Computed mean nearest-neighbour distance and surface energy for a set of films with (10-10) faces

A table of 17 films with (10-10) faces is given below, with the mean nearest-neighbour distance and surface energy of each. These quantities were computed with MACE-MPA-0, and MACE 0.3.16 was used for the calculations.

| crystal | crystal structure | film | mean nearest-neighbour distance (Å) | surface energy (J/m²) |
|---|---|---|---|---|
| MnNiTe2(10-10) | P-3m1 | 14.1 Å | 2.66 | 0.23 |
| Pb(10-10) | hcp | 14.9 Å | 3.46 | 0.27 |
| MgTe(10-10) | wurtzite | 11.9 Å | 2.76 | 0.28 |
| InCd3(10-10) | R-3m | 4.8 Å | 3.13 | 0.37 |
| LiCd(10-10) | R-3m | 5.2 Å | 2.90 | 0.55 |
| ScTe(10-10) | NiAs type | 14.0 Å | 2.90 | 0.57 |
| MnBi(10-10) | NiAs type | 11.2 Å | 2.82 | 0.72 |
| NbMnC2(10-10) | P6_3/mmc | 12.2 Å | 1.97 | 1.12 |
| ThInNi(10-10) | P-62m | 6.3 Å | 2.78 | 1.24 |
| Sc2Al(10-10) | P6_3/mmc | 4.2 Å | 2.89 | 1.34 |
| Ni6Ge2P(10-10) | P-62m | 5.3 Å | 2.29 | 1.61 |
| TaNb5N6(10-10) | P-62m | 8.9 Å | 2.15 | 2.43 |
| NbReSi(10-10) | P-62m | 5.9 Å | 2.52 | 2.63 |
| Ru(10-10) | hcp | 14.1 Å | 2.65 | 2.87 |
| WMo2(10-10) | CdI2 type | 3.8 Å | 2.48 | 2.93 |
| TiWC2(10-10) | R-3m | 4.4 Å | 2.02 | 3.35 |
| ZrHf2C3(10-10) | P-3m1 | 11.4 Å | 2.23 | 3.60 |

A larger mean nearest-neighbour distance mostly goes with a lower surface energy in this table, but not in every case. Not all crystals follow the trend, as Ru(10-10) and NbMnC2(10-10) show. The mean nearest-neighbour distance is larger for Ru(10-10) (2.65 Å versus 1.97 Å), but the surface energy of Ru(10-10), 2.87 J/m², is higher than that of NbMnC2(10-10), 1.12 J/m². Clearly different values of surface energy are obtained for MnNiTe2(10-10) (0.23 J/m²) and Ru(10-10) (2.87 J/m²), even though their mean nearest-neighbour distance is nearly the same (2.66 Å and 2.65 Å). The 3 crystals that contain tellurium have a mean surface energy of 0.36 J/m². For the others, a mean of 1.79 J/m² is found. The surface energy ranges from 0.23 J/m² for MnNiTe2(10-10) to 3.60 J/m² for ZrHf2C3(10-10).